For 10 crystals of space group Cm I computed the minimum direct gap, mean nearest-neighbour distance, density and formation energy with LDA in CP2K. The table gives the results. These calculations do not show whether all of these crystals can be made, and some of them exist only on paper.

```
crystal      minimum direct gap (eV)  mean nearest-neighbour distance (Å)  density (g/cm³)  formation energy (eV/atom)
BiSb3Te2Se4                      0.4                               2.8987              6.8                     -0.2223
Mo4Te4Se3S                       1.0                               2.5455              7.3                     -0.4717
Zn2CdTe2Se                       0.7                               2.5246              5.9                     -0.4632
Ga3AlAs4                         0.6                               2.4314              5.0                     -0.3612
Al5GaAs2P4                       1.5                               2.3630              3.2                     -0.5466
Al2GaInP4                        1.7                               2.3621              3.6                     -0.4597
Si11Ge                           0.6                               2.3310              2.7                      0.0173
AlGa2InS6                        1.5                               2.3065              4.0                     -0.8679
AlGaO3                           3.4                               1.8145              4.9                     -2.7226
ScGa2BN4                         2.3                               1.7597              5.0                     -0.9591
```

In general, where the minimum direct gap is larger, the mean nearest-neighbour distance tends to be smaller. Compared with Si11Ge, Mo4Te4Se3S has a larger minimum direct gap (1.0 eV against 0.6 eV) and still a mean nearest-neighbour distance that is larger (2.5455 Å against 2.3310 Å). Of all entries, BiSb3Te2Se4 shows the largest mean nearest-neighbour distance, at 2.8987 Å, while the smallest mean nearest-neighbour distance belongs to ScGa2BN4, at 1.7597 Å.